Computed transverse speed of sound, longitudinal speed of sound and density of selected crystals that contain titanium

This brief collects calculated values of transverse speed of sound, longitudinal speed of sound and density for 9 crystals that contain titanium. All calculations were done with PET-OMAD-S in UPET.

```
crystal                transverse speed of sound (km/s)  longitudinal speed of sound (km/s)  density (g/cm³)
Ti3AlC (Pm-3m)                                     4.64                                 8.0             4.27
ZrTiSi2 (Pmn2_1)                                   4.27                                 7.2             5.10
TiSn3Te2Se2S4 (C2/m)                               1.83                                 3.4             5.21
TiNbMo2 (Heusler)                                  2.01                                 5.1             8.74
TiWAsP (Imm2)                                      3.35                                 5.9             9.23
Hf3TiH8 (I4/mmm)                                   1.37                                 4.0            10.06
ZrHf2TiN4 (Cmmm)                                   3.72                                 6.5            10.44
TiIrSb (half-Heusler)                              2.07                                 4.8            10.49
TiTa2NbC4 (I-4m2)                                  3.86                                 6.8            10.67
```

- Of all entries, Hf3TiH8 shows the lowest transverse speed of sound, 1.37 km/s, while Ti3AlC shows the highest, 4.64 km/s.
- In most cases, a crystal whose transverse speed of sound is higher also has a higher longitudinal speed of sound.
- For TiSn3Te2Se2S4 and Hf3TiH8, the relation is reversed. The transverse speed of sound of TiSn3Te2Se2S4 is higher (1.83 km/s against 1.37 km/s), but its longitudinal speed of sound is lower (3.4 km/s against 4.0 km/s).